This table contains calculated density, volume per atom and band gap for 11 crystals that contain arsenic. Method: r2SCAN+D3(BJ). Program: VASP. Unlike the other quantities, the mean atomic mass requires no calculation beyond the formula.

```json
[
  {"crystal": "WAsI", "structure": "Pm", "density (g/cm³)": 9.1, "mean atomic mass (u)": 129, "volume per atom (Å³)": 23.6, "band gap (eV)": 0.0},
  {"crystal": "In2BiAs", "structure": "P4mm", "density (g/cm³)": 7.7, "mean atomic mass (u)": 128, "volume per atom (Å³)": 27.6, "band gap (eV)": 0.0},
  {"crystal": "SbAs", "structure": "R3m", "density (g/cm³)": 6.4, "mean atomic mass (u)": 98, "volume per atom (Å³)": 25.5, "band gap (eV)": 0.0},
  {"crystal": "Cd2AsCl", "structure": "P3m1", "density (g/cm³)": 4.8, "mean atomic mass (u)": 84, "volume per atom (Å³)": 28.7, "band gap (eV)": 0.0},
  {"crystal": "In2AsN", "structure": "P-4m2", "density (g/cm³)": 6.3, "mean atomic mass (u)": 80, "volume per atom (Å³)": 21.1, "band gap (eV)": 0.0},
  {"crystal": "AsSI", "structure": "Pnma", "density (g/cm³)": 4.7, "mean atomic mass (u)": 78, "volume per atom (Å³)": 27.4, "band gap (eV)": 1.6},
  {"crystal": "Ga3AlAs4", "structure": "P-4m2", "density (g/cm³)": 4.9, "mean atomic mass (u)": 67, "volume per atom (Å³)": 22.5, "band gap (eV)": 1.4},
  {"crystal": "Mg2ZnAs2", "structure": "I4/mmm", "density (g/cm³)": 3.9, "mean atomic mass (u)": 53, "volume per atom (Å³)": 22.6, "band gap (eV)": 0.0},
  {"crystal": "MgSiAs2", "structure": "I-42d", "density (g/cm³)": 3.7, "mean atomic mass (u)": 51, "volume per atom (Å³)": 23.0, "band gap (eV)": 1.5},
  {"crystal": "AlB2As3", "structure": "P-3m1", "density (g/cm³)": 4.6, "mean atomic mass (u)": 46, "volume per atom (Å³)": 16.6, "band gap (eV)": 0.0},
  {"crystal": "GaB3As2N2", "structure": "Imm2", "density (g/cm³)": 3.7, "mean atomic mass (u)": 35, "volume per atom (Å³)": 15.5, "band gap (eV)": 0.5}
]
```

The largest volume per atom in the table belongs to Cd2AsCl (28.7 Å³), the smallest volume per atom to GaB3As2N2 (15.5 Å³). Where the volume per atom is larger, the mean atomic mass is mostly higher as well. Against the trend, Cd2AsCl, although its volume per atom (28.7 Å³) is larger than that of WAsI (23.6 Å³), has a mean atomic mass of 84 u, which is lower than the 129 u of WAsI.